**Table of mean nearest-neighbour distance and transverse speed of sound for crystals of the NiAs type**

The table lists the mean nearest-neighbour distance and transverse speed of sound of 6 crystals of the NiAs type. All values were calculated with r2SCAN+rVV10 in VASP.

```
crystal  mean nearest-neighbour distance (Å)  transverse speed of sound (km/s)
ScN                                    2.275                               5.7
ScS                                    2.621                               4.5
ScSe                                   2.741                               3.3
ScTe                                   2.942                               2.6
SnS                                    2.913                               2.1
PbS                                    2.990                               1.9
```

PbS has the largest mean nearest-neighbour distance in the table, 2.990 Å. The smallest mean nearest-neighbour distance belongs to ScN, at 2.275 Å. In most pairs of crystals, the one with the higher transverse speed of sound has the smaller mean nearest-neighbour distance. Not every crystal fits. ScTe has the higher transverse speed of sound (2.6 km/s, against 2.1 km/s for SnS) but the larger mean nearest-neighbour distance (2.942 Å, against 2.913 Å).